For 16 crystals that contain tin, we calculated the density and formation energy with MACE-MPA-0, using MACE 0.3.16. The results are collected in the table.

<table>
<tr><th>crystal</th><th>structure</th><th>density (g/cm³)</th><th>formation energy (eV/atom)</th></tr>
<tr><td>CaSnB2O6</td><td>R-3</td><td>4.026</td><td>-2.58</td></tr>
<tr><td>K2SnTe3</td><td>Cmce</td><td>4.109</td><td>-0.72</td></tr>
<tr><td>Si3GeSn4O16</td><td>Immm</td><td>5.889</td><td>-2.07</td></tr>
<tr><td>Cu5Au3Sn8</td><td>Pm</td><td>9.155</td><td>-0.09</td></tr>
<tr><td>Ni7Sn4</td><td>P-6m2</td><td>9.020</td><td>-0.18</td></tr>
<tr><td>KYSn2O6</td><td>Amm2</td><td>5.598</td><td>-2.19</td></tr>
<tr><td>ZnSnO3</td><td>R3c</td><td>6.584</td><td>-1.68</td></tr>
<tr><td>SnPb4TeSe4</td><td>R3m</td><td>7.522</td><td>-0.52</td></tr>
<tr><td>CdSnO3</td><td>R-3</td><td>6.853</td><td>-1.59</td></tr>
<tr><td>Sn4Se7S</td><td>R3m</td><td>5.343</td><td>-0.37</td></tr>
<tr><td>BaSrZrSnO6</td><td>P4/mmm</td><td>5.995</td><td>-2.85</td></tr>
<tr><td>HfSiGe2Sn4O16</td><td>Fmmm</td><td>6.645</td><td>-2.08</td></tr>
<tr><td>SiSn3O8</td><td>Cmmm</td><td>6.267</td><td>-2.00</td></tr>
<tr><td>Si7GeSnC7</td><td>R3m</td><td>3.972</td><td>0.18</td></tr>
<tr><td>Si5Ge4Sn3</td><td>P31m</td><td>4.374</td><td>0.10</td></tr>
<tr><td>Cs2SnCl6</td><td>Fm-3m</td><td>3.182</td><td>-1.66</td></tr>
</table>

With 9.155 g/cm³, the density of Cu5Au3Sn8 is the highest in this table. The density of Cs2SnCl6, 3.182 g/cm³, is the lowest. For these crystals, knowing the density tells you little about the formation energy. CaSnB2O6 and Si7GeSnC7 have nearly the same density (4.026 g/cm³ and 3.972 g/cm³), but their formation energy differs clearly: -2.58 eV/atom against 0.18 eV/atom.